The table lists the minimum direct gap, mean nearest-neighbour distance and density of 19 crystals that contain boron, calculated with rev-vdW-DF2 in CP2K.

```
crystal         minimum direct gap (eV)  mean nearest-neighbour distance (Å)  density (g/cm³)
B3AsN2 (Imm2)                      0.19                                 1.67            4.508
In2BP3 (I-4m2)                     0.27                                 2.33            4.438
GaB3P2N2 (Cm)                      0.51                                 1.76            3.841
B2PN (P-6m2)                       0.58                                 1.69            2.267
AlBPN (P-6m2)                      0.61                                 1.83            2.308
AlB3P2N2 (Cm)                      0.98                                 1.75            3.046
LiBS2 (P3m1)                       1.08                                 1.97            2.254
B2PN (P3m1)                        1.09                                 1.70            3.132
B3Sb2As (Imm2)                     1.36                                 2.16            5.704
InBN2 (I-42d)                      1.79                                 1.76            6.479
B3As2P (Imm2)                      1.92                                 2.00            4.471
AlBN2 (P-62m)                      2.68                                 1.56            2.440
InB3N4 (P-43m)                     3.43                                 1.72            5.142
AlB3N4 (P-43m)                     3.68                                 1.64            3.396
AlBN2 (R3m)                        4.06                                 1.65            3.287
BN (P-6m2)                         4.43                                 1.45            2.315
BAsO4 (I-4)                        4.54                                 1.52            3.620
LiGeBO4 (I-4)                      4.93                                 1.60            3.594
BPO4 (I-4)                         7.53                                 1.49            2.807
```

In most cases, a larger minimum direct gap goes with a smaller mean nearest-neighbour distance. The tendency does not hold for B3As2P and B3AsN2. Although B3As2P has the larger minimum direct gap, 1.92 eV compared with 0.19 eV, its mean nearest-neighbour distance of 2.00 Å is larger than the 1.67 Å of B3AsN2. Of the crystals listed, BPO4 has the largest minimum direct gap (7.53 eV) and B3AsN2 the smallest minimum direct gap (0.19 eV).